Below are the density and band gap of 10 crystals that contain nitrogen. All values come from calculations with PBEsol in Quantum ESPRESSO.

| crystal | structure | density (g/cm³) | band gap (eV) |
|---|---|---|---|
| CdSiN2 | P-6m2 | 5.51 | 0.000 |
| Ga4AsPN2 | Pm | 5.44 | 0.000 |
| TiAlN2 | P4/nmm | 4.83 | 0.000 |
| Zr2CN | R-3m | 7.05 | 0.000 |
| TiCrN2 | P-6m2 | 5.28 | 0.000 |
| AlGaIn2N4 | R3m | 6.05 | 0.302 |
| Sc2AlGaN4 | R3m | 5.03 | 0.666 |
| Al3Ga2P4N | Cm | 3.32 | 1.027 |
| GaAl3N4 | I-42m | 4.01 | 3.280 |
| AlGaB2N4 | Cm | 4.37 | 3.909 |

Where the band gap is larger, the density is usually lower. The tendency does not hold for AlGaIn2N4 and TiAlN2. Of the two, AlGaIn2N4 has the larger band gap (0.302 eV against 0.000 eV), while its density is higher: 6.05 g/cm³ against 4.83 g/cm³. The 6 crystals that contain gallium have a mean band gap of 1.531 eV, the others one of 0.000 eV. These results do not show whether each crystal can be made. Some are known only on paper.